For 15 point defects in crystals that contain cobalt, the change in volume per atom and distance to the site's neighbours were calculated with MACE-MPA-0, using MACE, and are given in the following table.

| crystal | crystal structure | defect | change in volume (%) | mean distance to neighbours (Å) |
|---|---|---|---|---|
| Zr2VCoH6 | Amm2 | Hf-doped, cell of 30 atoms | -0.347 | 2.170 |
| Co2NiSi6 | P-3m1 | 12.5% Fe | 0.028 | 2.329 |
| CoP3 | Im-3 | Pt-doped, cell of 32 atoms | 1.933 | 2.370 |
| Ti2NbAlCo8 | Pmm2 | Ni-doped, cell of 24 atoms | 0.091 | 2.385 |
| Na2MnCoAs2 | P-4m2 | Ga-doped, cell of 24 atoms | 1.202 | 2.430 |
| Fe3Co5Pt2 | P4/mmm | 8.33% Ga | 0.230 | 2.471 |
| MnFe2Co | P2/m | 25% Ni | -0.048 | 2.477 |
| AlCoCu | half-Heusler | Cd-doped, cell of 24 atoms | 2.648 | 2.501 |
| CoCu4 | C2/m | 4.17% Ni | -0.353 | 2.545 |
| FeCo2Ni | Cmmm | 12.5% Al | 0.693 | 2.555 |
| TiCo2Sn | Heusler | 12.5% Ni | 0.486 | 2.631 |
| Fe2CoNi3Pt2 | C2/m | 12.5% Zn | 0.250 | 2.646 |
| Co4PdPt3 | Pmmm | 8.33% Al | -0.426 | 2.647 |
| Co2Pt3Ir | P-3m1 | 16.7% Pd | -0.198 | 2.720 |
| NbAl2Co | P4/mmm | 25% Hf | 1.811 | 2.766 |

The largest change in volume per atom in the table belongs to Cd-doped AlCoCu, with 2.648 %, and the smallest to Co4PdPt3 with 8.33% Al, with -0.426 %. A relation between the change in volume per atom and the distance to the site's neighbours is not apparent from these data.